## Volume per atom and density computed for crystals of three elements

The table below lists the volume per atom and density of 19 crystals of three elements, all calculated with PET-OMAD-S in UPET.

| crystal | structure | volume per atom (Å³) | density (g/cm³) |
|---|---|---|---|
| TaRu3C4 | Cmmm | 10.0 | 11.063 |
| Sc7GaN8 | P-6m2 | 12.9 | 3.998 |
| Cr2MoO9 | Cmmm | 13.3 | 3.583 |
| CaSb2O6 | P-31m | 13.4 | 5.217 |
| TiAl2Cu | R3m | 14.8 | 4.629 |
| HfTi3Si4 | Pmmm | 14.9 | 6.040 |
| ZrVSi2 | Pmmm | 15.0 | 5.475 |
| BaMg2N2 | P2/m | 18.0 | 3.948 |
| LiMo6Se8 | R-3 | 19.6 | 6.859 |
| Zn3Te2Se | I4/mmm | 21.4 | 6.857 |
| InTlPt | half-Heusler | 22.5 | 12.644 |
| AlInP2 | F-43m | 22.8 | 3.706 |
| Ga2TeS2 | I4_1md | 25.1 | 4.385 |
| InAlSb2 | R-3m | 25.2 | 6.338 |
| BeGeBi2 | P3m1 | 27.6 | 7.502 |
| HfSnO4 | Cc | 28.9 | 3.455 |
| ZnPbSe2 | P3m1 | 29.1 | 6.141 |
| KSnAs | P6_3mc | 30.8 | 4.187 |
| Cd2HgTe3 | C222 | 34.4 | 6.505 |

We see no clear connection between the density and the volume per atom among these crystals. Since density is the mean atomic mass over the volume per atom, it can be computed directly, with a factor of 1.6605 converting u per Å³ into g/cm³. Across the table, the density ranges from 3.455 g/cm³ for HfSnO4 to 12.644 g/cm³ for InTlPt. A similar density, 6.040 g/cm³ for HfTi3Si4 and 6.141 g/cm³ for ZnPbSe2, does not mean a similar volume per atom here: the values are 14.9 Å³ and 29.1 Å³. For the 3 crystals that contain oxygen, the mean density comes to 4.085 g/cm³, and for the rest it comes to 6.267 g/cm³.